The numbers below are calculated, not measured. They give density of states near the Fermi level and work function for 21 films with (101) faces, from LDA runs in VASP 6.6.1. I didn't relax the structures with the method used here. They had been relaxed with PBEsol beforehand.

| crystal | crystal structure | film | DOS within 0.2 eV of the Fermi level (states/eV per atom) | work function (eV) |
|---|---|---|---|---|
| Th4CuAu(101) | – | 9 Å, Au at the surface | 1.308 | 3.6 |
| LaRu2P2(101) | I4/mmm | 7.5 Å | 0.789 | 4.9 |
| Cu2GeSe4(101) | I-42m | 4.8 Å | 0.892 | 5.9 |
| Th2Ag(101) | – | 9 Å, Ag at the surface | 1.363 | 3.6 |
| ZrHfN2(101) | I4_1/amd | 8.1 Å | 0.504 | 2.9 |
| WSi2(101) | I4/mmm | 14.8 Å | 0.373 | 5.2 |
| Ti5Pb2Sb8(101) | – | 11 Å, Pb at the surface | 0.670 | 4.2 |
| NiW(101) | P4/mmm | 10.8 Å | 0.812 | 5.4 |
| CoSn2(101) | I4/mcm | 4.1 Å | 1.020 | 4.7 |
| BaRu2As2(101) | I4/mmm | 7.8 Å | 0.963 | 4.4 |
| TlNi2S2(101) | – | 7 Å, S at the surface | 0.958 | 5.1 |
| TiSb2(101) | – | 11 Å, Sb at the surface | 0.644 | 4.5 |
| Th2Cu(101) | – | 9 Å, Cu at the surface | 1.367 | 3.5 |
| SrCo2P2(101) | I4/mmm | 10.6 Å | 0.670 | 4.6 |
| HfWO4(101) | P4/mmm | 8.6 Å | 0.541 | 4.2 |
| Ti5Sn2Sb8(101) | – | 11 Å, Sn at the surface | 0.662 | 4.3 |
| Cr3B2(101) | P4/mbm | 8.9 Å | 0.897 | 4.5 |
| CaCo2As2(101) | I4/mmm | 7.4 Å | 0.620 | 4.7 |
| MnSn2(101) | I4/mcm | 10.3 Å | 0.703 | 4.5 |
| Zr2Si(101) | I4/mcm | 4.1 Å | 1.079 | 3.7 |
| SrNi2GeAs(101) | – | 8 Å, Ge at the surface | 0.450 | 4.6 |

Sorting by work function doesn't put the densities of states near the Fermi level in any clear order. Of these crystals, 3 contain thorium. Their mean work function is 3.6 eV, against 4.6 eV for the rest. Cu2GeSe4(101) has the largest work function, at 5.9 eV. ZrHfN2(101) has the smallest, at 2.9 eV.